Crystals of two elements: formation energy and minimum direct gap

This table brings together 11 crystals of two elements and reports their formation energy and minimum direct gap, which we compute with PBEsol in Quantum ESPRESSO 7.5. The mean atomic mass does not come from the calculations but follows directly from the formula.

| crystal | structure | formation energy (eV/atom) | minimum direct gap (eV) | mean atomic mass (u) |
|---|---|---|---|---|
| WSe3 | P4/ncc | -0.05 | 0.5 | 105.19 |
| AlF3 | R-3c | -3.56 | 7.7 | 20.99 |
| CdP4 | P2_1/c | -0.08 | 0.4 | 47.26 |
| SiO2 | C2 | -2.84 | 5.8 | 20.03 |
| SiO2 | C222_1 | -2.88 | 5.6 | 20.03 |
| Rb2O | rutile | -0.95 | 0.4 | 62.31 |
| AlSb | wurtzite | -0.12 | 1.0 | 74.37 |
| IrAs2 | P2_1/c | -0.47 | 1.0 | 114.02 |
| Y2O3 | P-42_1c | -3.43 | 3.5 | 45.16 |
| SnO2 | P6_322 | -1.30 | 2.1 | 50.24 |
| OsSb2 | Pnnm | -0.01 | 0.8 | 144.58 |

The formation energy ranges from -3.56 eV/atom for AlF3 to -0.01 eV/atom for OsSb2. The table shows a tendency for the minimum direct gap to decrease as the formation energy increases. Compare OsSb2 with Rb2O: the formation energy of OsSb2, -0.01 eV/atom, exceeds that of Rb2O, -0.95 eV/atom, yet the minimum direct gap of OsSb2, 0.8 eV, is larger than the 0.4 eV of Rb2O. We also find the reverse behaviour for SiO2 (C2) and Y2O3: the formation energy of SiO2 (C2) (-2.84 eV/atom) is higher than that of Y2O3 (-3.43 eV/atom), but the minimum direct gap of SiO2 (C2) (5.8 eV) is larger than that of Y2O3 (3.5 eV). A mean formation energy of -2.28 eV/atom characterizes the 5 crystals that contain oxygen, while the remaining crystals average -0.71 eV/atom.